### Calculated distance to the site's neighbours, maximum gap near the Fermi level and change in volume per atom of point defects in crystals that contain copper

This table gives the distance to the site's neighbours, maximum gap near the Fermi level and change in volume per atom of 7 point defects in crystals that contain copper as calculated with PBEsol in Quantum ESPRESSO 7.5.

| crystal | crystal structure | defect | mean distance to neighbours (Å) | max. gap near the Fermi level (eV) | change in volume (%) |
|---|---|---|---|---|---|
| Cu2O | Pn-3m | 25% N | 1.7982 | 0.8 | -0.73 |
| LaCuO2 | R-3m | Zn-doped, cell of 32 atoms | 1.8373 | 2.1 | 0.42 |
| AlCuO2 | R-3m | Ge-doped, cell of 28 atoms | 1.9336 | 1.3 | 2.14 |
| AlInCu2O4 | P2/m | N-doped, cell of 32 atoms | 1.9679 | 1.3 | 0.27 |
| GaCuO2 | P6_3/mmc | 6.25% F | 2.0898 | 0.5 | 2.20 |
| CsCuO | Cmcm | 12.5% F | 2.3084 | 0.3 | 0.22 |
| Cs3CuO | P6_3/mmc | N-doped, cell of 30 atoms | 2.8607 | 0.6 | 1.26 |

In the maximum gap near the Fermi level column, the top value is found for Zn-doped LaCuO2 and the bottom value for CsCuO with 12.5% F, 2.1 eV and 0.3 eV respectively. As a rule, where the distance to the site's neighbours is larger, the maximum gap near the Fermi level is smaller. The tendency does not hold for Ge-doped AlCuO2 compared with Cu2O with 25% N. With 1.9336 Å its distance to the site's neighbours is larger than the 1.7982 Å of Cu2O with 25% N, while its maximum gap near the Fermi level of 1.3 eV is larger than 0.8 eV.